This table covers 8 films that contain cobalt. For each, the work function, maximum atomic spin moment and density of states near the Fermi level were computed with WC. SIESTA was used. Relaxation of the structures was done beforehand, with PBE.

| crystal | crystal structure | film | work function (eV) | max. spin moment of an atom (μB) | DOS within 0.2 eV of the Fermi level (states/eV per atom) |
|---|---|---|---|---|---|
| Fe3Co2B5(010) | – | 7 Å, Co at the surface | 5.10 | 1.34 | 0.84 |
| Al2CoCuRu2(100) | Cmmm | 4.1 Å | 4.47 | 1.48 | 1.13 |
| ZnCo(10-10) | NiAs type | 6.8 Å | 4.39 | 1.55 | 0.94 |
| CoAg(11-20) | R-3m | 9.5 Å | 4.01 | 1.94 | 1.16 |
| Co2PdPt(110) | Pmmm | 4.4 Å | 5.22 | 2.03 | 1.37 |
| FeCoB2(100) | Pmn2_1 | 7.5 Å | 4.94 | 2.21 | 0.62 |
| FeCo(110) | CsCl type | 10.0 Å | 4.72 | 2.90 | 0.63 |
| FeCo2Pt3(010) | C2/m | 7.6 Å | 4.80 | 3.28 | 1.20 |

Between maximum atomic spin moment and work function, no clear connection appears in this table. The work function ranges from 4.01 eV for CoAg(11-20) to 5.22 eV for Co2PdPt(110).